Calculations with PBEsol in Quantum ESPRESSO were performed for 8 crystals that contain tungsten, and the resulting volume per atom and formation energy are collected in the table below.

```
crystal	structure	volume per atom (Å³)	formation energy (eV/atom)
W7Mo	Pm-3	15.87	0.10
Al2NiW	Heusler	13.53	0.00
TaW2	Fmmm	16.19	-0.07
W2MoSiGe5	C2	14.64	-0.08
Al5W	P6_322	15.11	-0.16
V3WC4	Pm-3m	9.18	-0.38
WMoO5	Cmmm	17.60	-1.90
HfV2WO8	Pmmm	10.86	-2.52
```

The largest volume per atom in the table is found for WMoO5 (17.60 Å³), the smallest for V3WC4 (9.18 Å³). No consistent connection is found between the volume per atom and the formation energy of the crystals listed. For the 3 crystals that contain molybdenum, the mean volume per atom is 16.04 Å³. For the remaining crystals it is 12.97 Å³.